### On the minimum optical phonon frequency, elastic constant C12, shear modulus and volume per atom of crystals of space group R-3m

In the table that follows, 15 crystals of space group R-3m are listed together with their minimum optical phonon frequency, elastic constant C12, shear modulus and volume per atom. These values were not measured but calculated, with MACE-MPA-0 in MACE 0.3.16.

| crystal | min. optical phonon at Γ (cm⁻¹) | C12 (GPa) | shear modulus (GPa) | volume per atom (Å³) |
|---|---|---|---|---|
| Hf3Si3N8 | -96.9 | 149.09 | 139.3 | 10.95 |
| LuNbC2 | 126.4 | 121.04 | 136.7 | 12.80 |
| Ge5SnN8 | 124.9 | 117.84 | 128.3 | 10.83 |
| YNbC2 | 131.4 | 120.50 | 120.9 | 13.36 |
| Nb4AlN5 | 58.2 | 228.78 | 93.0 | 10.49 |
| B6Sb | 140.9 | 159.72 | 86.1 | 10.60 |
| Mg5Cd2O7 | 59.2 | 85.79 | 79.3 | 10.75 |
| Ni3Pd2 | 69.8 | 132.69 | 77.6 | 12.93 |
| Mg2GaIn3O8 | 78.1 | 93.68 | 58.2 | 12.57 |
| MgCd4O5 | 56.1 | 92.94 | 48.7 | 12.80 |
| Ga3InCd2O8 | 101.4 | 98.88 | 48.3 | 12.48 |
| TiRuSi4 | 111.4 | 87.36 | 39.3 | 15.34 |
| Ga2TeS | -50.4 | 52.10 | 21.8 | 22.55 |
| LiSbTe2 | 40.2 | 16.96 | 17.1 | 28.69 |
| Al5In2 | 28.4 | 43.75 | 10.8 | 19.59 |

Where the elastic constant C12 was higher, the volume per atom was mostly smaller. One exception was Ni3Pd2: its elastic constant C12 was higher than that of Mg5Cd2O7 (132.69 GPa against 85.79 GPa), yet its volume per atom, 12.93 Å³, was larger than the 10.75 Å³ of Mg5Cd2O7. The values of the volume per atom spanned the range between Nb4AlN5, with 10.49 Å³, and LiSbTe2, with 28.69 Å³. Some frequencies in the table carried a minus sign. These denoted imaginary modes, which indicated that the structure could not remain stable in this form.